**The density of states near the Fermi level and maximum atomic spin moment of point defects in crystals that contain cobalt**

Calculations with PBE in CP2K 2026.2 gave the density of states near the Fermi level and maximum atomic spin moment of 13 point defects in crystals that contain cobalt. The table below shows the results. The crystal structures had been relaxed with PBEsol before these calculations.

```
crystal     crystal structure                        defect  DOS within 0.4 eV of the Fermi level (states/eV per atom)  max. spin moment of an atom (μB)
Co3RuSi4                   R3                        25% Al                                                        0.5                               0.6
La2MnCoSi2              P-4m2    Ca-doped, cell of 24 atoms                                                        0.9                               0.0
Fe8Co3Ni                Pm-3m    As-doped, cell of 24 atoms                                                        0.8                               2.8
HfCoNiSi2               I-4m2                        20% Au                                                        0.6                               0.5
CoB                      Pnma                        25% Fe                                                        0.5                               1.1
Co3PtSi4                   R3                      12.5% Ni                                                        0.5                               0.3
Al2CoNi                P4/mmm                        25% Pt                                                        0.4                               0.8
ZrTiCoSi2               I-4m2    Hf-doped, cell of 25 atoms                                                        0.8                               0.8
SrCo2As2               I4/mmm  Co vacancy, cell of 24 atoms                                                        0.7                               0.7
Co2CuBiO4                C2/m    Mn-doped, cell of 32 atoms                                                        0.3                               3.8
Al4CoCu2Ir               P4mm                      12.5% Ge                                                        0.3                               0.6
Al3CoNiIr                P4mm                      8.33% Ge                                                        0.4                               0.6
AlCo                CsCl type                        25% Ni                                                        0.5                               0.3
```

The maximum atomic spin moment of Mn-doped Co2CuBiO4 is 3.8 μB. This is the largest value in the table. The maximum atomic spin moment of Ca-doped La2MnCoSi2 is the smallest, at 0.0 μB. No clear link between the maximum atomic spin moment and the density of states near the Fermi level appears in these data.